Calculations with PET-OMAD-S in UPET gave basal-plane thermal expansion coefficient at 300 K and bulk modulus for 8 crystals of three elements. The results are listed below.

| crystal | structure | basal-plane thermal expansion coefficient at 300 K (×10⁻⁶/K) | bulk modulus (GPa) |
|---|---|---|---|
| ZnCdSe2 | P3m1 | 11.00 | 55.44 |
| Ga4SbAs3 | P3m1 | 3.93 | 58.43 |
| Rb2HgO2 | I4/mmm | 36.76 | 27.44 |
| GaInF6 | R-3 | 39.09 | 24.43 |
| RbScS2 | R-3m | 14.50 | 51.26 |
| AlInF6 | R-3 | 24.13 | 30.43 |
| HgCdTe2 | P3m1 | 3.27 | 39.53 |
| TiVC2 | P-6m2 | 5.06 | 221.16 |

A higher bulk modulus mostly goes with a smaller basal-plane thermal expansion coefficient at 300 K. Compare ZnCdSe2 and HgCdTe2. For ZnCdSe2, the bulk modulus is 55.44 GPa, for HgCdTe2 it is 39.53 GPa. So the bulk modulus of ZnCdSe2 is higher. But the basal-plane thermal expansion coefficient at 300 K of ZnCdSe2, 11.00 ×10⁻⁶/K, is larger than that of HgCdTe2, 3.27 ×10⁻⁶/K. TiVC2 has the highest bulk modulus in the table, 221.16 GPa. The lowest bulk modulus belongs to GaInF6, with 24.43 GPa.